Calculated change in volume per atom and distance to the site's neighbours of point defects in crystals that contain yttrium

This table contains calculated change in volume per atom and distance to the site's neighbours for 13 point defects in crystals that contain yttrium. Method: SevenNet-0. Program: SevenNet 0.13.0.

```
crystal    crystal structure                      defect  change in volume (%)  mean distance to neighbours (Å)
LuYO2F2                  R3m  Se-doped, cell of 24 atoms                17.150                             3.04
YScTa2O8                  P2   P-doped, cell of 24 atoms                 4.269                             2.29
Y2ScInN4                Pmmm  Si-doped, cell of 32 atoms                 3.780                             2.61
YAl3B4O12                R32  Ga-doped, cell of 40 atoms                 2.750                             1.76
LaYP2O8                I-4m2                    16.7% Ge                 2.560                             1.76
YTaSi2                Pmc2_1                      25% Hf                 1.783                             2.84
YN                 rock salt   C-doped, cell of 32 atoms                 0.685                             2.46
YNbO4                   P2/c                     6.25% N                 0.482                             1.97
Y2Al3SiSn                 Cm  Sb-doped, cell of 28 atoms                 0.060                             2.97
Y2Sc3N5                 Immm   O-doped, cell of 30 atoms                -0.274                             2.38
Y2CdP2Br2                R3m                    12.5% Se                -1.282                             2.92
Ba2YRuO6               Fm-3m  Hf-doped, cell of 40 atoms                -1.738                             2.11
YB2                   P6/mmm                       25% C                -6.083                             1.86
```

In this set, the distance to the site's neighbours shows no clear dependence on the change in volume per atom.